For 10 crystals of space group R3, the table gives the shear modulus and minimum optical phonon frequency as calculated with MACE-MPA-0 in MACE.

| crystal | shear modulus (GPa) | min. optical phonon at Γ (cm⁻¹) |
|---|---|---|
| LiAlSn2O6 | 75.80 | 138.62 |
| Y3Sc2In3O12 | 62.21 | 99.68 |
| TiIn3O6 | 51.52 | 105.27 |
| Y2GaTlO6 | 48.15 | 91.79 |
| NaRu2BiO6 | 41.97 | 106.56 |
| Na2NbBiO6 | 31.70 | 108.31 |
| Sc2GaInS6 | 27.51 | 74.72 |
| In4Ni3Pt | 26.56 | 52.46 |
| Al3GaSe6 | 25.38 | 64.12 |
| Ga2InSb3 | 23.41 | 44.14 |

The shear modulus ranges from 23.41 GPa for Ga2InSb3 to 75.80 GPa for LiAlSn2O6. In most cases, a higher minimum optical phonon frequency goes together with a higher shear modulus. One departure is seen for Na2NbBiO6, whose minimum optical phonon frequency of 108.31 cm⁻¹ is higher than the 99.68 cm⁻¹ of Y3Sc2In3O12, while its shear modulus of 31.70 GPa is lower than the 62.21 GPa of Y3Sc2In3O12. A mean shear modulus of 51.89 GPa holds for the 6 crystals that contain oxygen, against 25.71 GPa for the remaining ones.